Here we give the Debye temperature, Poisson's ratio and estimated Vickers hardness of 9 crystals that contain antimony. The values come from r2SCAN calculations in VASP.

| crystal | structure | elastic Debye temperature (K) | Poisson's ratio | estimated Vickers hardness (GPa) |
|---|---|---|---|---|
| Ga2In5Sb7 | R3m | 210.94 | 0.2804 | 4 |
| AlGaInSb3 | P3m1 | 246.76 | 0.2644 | 4 |
| Al2GaInSb2As2 | Pm | 284.18 | 0.2644 | 5 |
| Al3GaSb4 | Pm | 287.31 | 0.2551 | 5 |
| Al3GaSb4 | Amm2 | 290.02 | 0.2514 | 5 |
| Al4Sb3As | P-43m | 318.76 | 0.2559 | 5 |
| Ga4Sb3P | Pmm2 | 299.52 | 0.2334 | 6 |
| Al4SbAs3 | P-43m | 372.60 | 0.2533 | 6 |
| Ga4SbAs3 | P-43m | 323.98 | 0.2343 | 7 |

In most cases, a crystal with a higher Poisson's ratio has a lower estimated Vickers hardness. This is a tendency, not a law. Al3GaSb4 (Amm2) and Al4SbAs3 are a counterexample. With 0.2533 against 0.2514, Al4SbAs3 has the higher Poisson's ratio. But its estimated Vickers hardness is higher: 6 GPa, against 5 GPa for Al3GaSb4 (Amm2). Ga2In5Sb7 has the highest Poisson's ratio in the table, 0.2804. Ga4Sb3P has the lowest, 0.2334.